Density, volume per atom and formation energy of crystals of four elements from calculation

We calculate the density, volume per atom and formation energy of 11 crystals of four elements with r2SCAN+rVV10, using the unnamed plane-wave code, and collect the results in the table below. Note the difference in origin: the calculations give the other values, while the formula gives the mean atomic mass.

| crystal | structure | density (g/cm³) | mean atomic mass (u) | volume per atom (Å³) | formation energy (eV/atom) |
|---|---|---|---|---|---|
| In8WSe6S | P3m1 | 6.0 | 100.5 | 27.970 | -0.332 |
| Ge2BiSbSe5 | R3m | 6.2 | 96.8 | 26.065 | -0.248 |
| V2W2Te3S5 | Cm | 6.9 | 84.4 | 20.456 | -0.704 |
| MgMoPb2O6 | I4/m | 8.4 | 63.1 | 12.445 | -2.039 |
| Ba2TaFeO6 | Fm-3m | 7.6 | 60.7 | 13.237 | -2.993 |
| Al3NiRhRu | P4mm | 7.5 | 57.3 | 12.695 | -0.873 |
| Co2IrRuSi8 | Pmmm | 6.5 | 53.0 | 13.623 | -0.405 |
| SrCaCu2P2 | P-3m1 | 4.6 | 52.8 | 19.237 | -0.982 |
| BaSrNi6O8 | Immm | 5.4 | 44.1 | 13.509 | -1.470 |
| Mg2Zn3CdO6 | R3 | 5.1 | 37.8 | 12.338 | -1.991 |
| Ga2B4AsN5 | Cm | 3.6 | 27.3 | 12.752 | -0.661 |

The volume per atom is largest for In8WSe6S, at 27.970 Å³, and smallest for Mg2Zn3CdO6, at 12.338 Å³. In general, a higher formation energy goes with a larger volume per atom in this table.

Ga2B4AsN5 does not fit this tendency: its formation energy is higher than that of SrCaCu2P2 (-0.661 eV/atom against -0.982 eV/atom), yet its volume per atom is smaller, 12.752 Å³ against 19.237 Å³. If you average the volume per atom over the 4 crystals that contain oxygen, you get 12.882 Å³. For the remaining crystals you get 18.971 Å³. These calculations do not tell us whether all of these crystals can be made. Some of them exist only on paper.